### Calculated Poisson's ratio and electronic permittivity of crystals that contain lithium

This table records the Poisson's ratio and electronic permittivity calculated for 14 crystals that contain lithium. VASP was used with PBEsol throughout.

| crystal | structure | Poisson's ratio | electronic relative permittivity |
|---|---|---|---|
| LiAg5I6 | P31m | 0.4041 | 5.0 |
| LiGaF4 | P-43m | 0.3817 | 2.1 |
| Li2AlGaTe4 | I-4 | 0.3176 | 6.9 |
| Li2SeO4 | Cmcm | 0.2971 | 3.0 |
| KLiZnTe2 | I-4m2 | 0.2947 | 6.4 |
| LiBrF6 | R-3 | 0.2697 | 2.3 |
| LiInO2 | I4_1/amd | 0.2654 | 4.4 |
| Li3PO4 | I-42m | 0.2609 | 2.6 |
| BaLiTeF | P4/nmm | 0.2559 | 4.9 |
| Li4ZrTiO6 | C2 | 0.2368 | 4.7 |
| Li2BrCl | P4/mmm | 0.2286 | 3.3 |
| Li4HI3 | Pm-3m | 0.2179 | 4.3 |
| LiF | rock salt | 0.2091 | 2.1 |
| Li4SeS | P4/mmm | 0.1920 | 4.2 |

The 3 crystals that contain tellurium had a mean electronic permittivity of 6.1, the others one of 3.5. The electronic permittivity and the Poisson's ratio appeared unrelated across the table.